For each of 17 crystals of two elements, the table shows the product of resistivity and mean free path and elastic constant C11. These are calculated values (PBE, VASP).

<table>
<tr><th>crystal</th><th>resistivity × mean free path (×10⁻¹⁶ Ω m²)</th><th>C11 (GPa)</th></tr>
<tr><td>YP (rock salt)</td><td>65.44</td><td>201.4</td></tr>
<tr><td>TiGe (rock salt)</td><td>34.83</td><td>246.6</td></tr>
<tr><td>TiC (rock salt)</td><td>23.25</td><td>512.6</td></tr>
<tr><td>MnZn (CsCl type)</td><td>13.93</td><td>95.6</td></tr>
<tr><td>VMn (CsCl type)</td><td>13.44</td><td>491.3</td></tr>
<tr><td>TaAl (P4/mmm)</td><td>12.76</td><td>345.7</td></tr>
<tr><td>LaZn (CsCl type)</td><td>11.68</td><td>68.7</td></tr>
<tr><td>MnAl (P4/mmm)</td><td>9.66</td><td>286.1</td></tr>
<tr><td>In3Au (P4/mmm)</td><td>9.37</td><td>48.5</td></tr>
<tr><td>InAg3 (Cu3Au type)</td><td>9.31</td><td>91.4</td></tr>
<tr><td>MgAg (CsCl type)</td><td>9.30</td><td>81.2</td></tr>
<tr><td>AgAu (P4/mmm)</td><td>9.28</td><td>163.7</td></tr>
<tr><td>FePt (P4/mmm)</td><td>7.77</td><td>381.7</td></tr>
<tr><td>NbW (CsCl type)</td><td>6.84</td><td>375.1</td></tr>
<tr><td>NbMo (CsCl type)</td><td>6.45</td><td>378.9</td></tr>
<tr><td>TaW (CsCl type)</td><td>6.24</td><td>358.3</td></tr>
<tr><td>NiMo (P4/mmm)</td><td>5.54</td><td>424.9</td></tr>
</table>

There is no obvious link between the elastic constant C11 and the product of resistivity and mean free path here. By product of resistivity and mean free path, YP comes out on top with 65.44 ×10⁻¹⁶ Ω m² and NiMo at the bottom with 5.54 ×10⁻¹⁶ Ω m².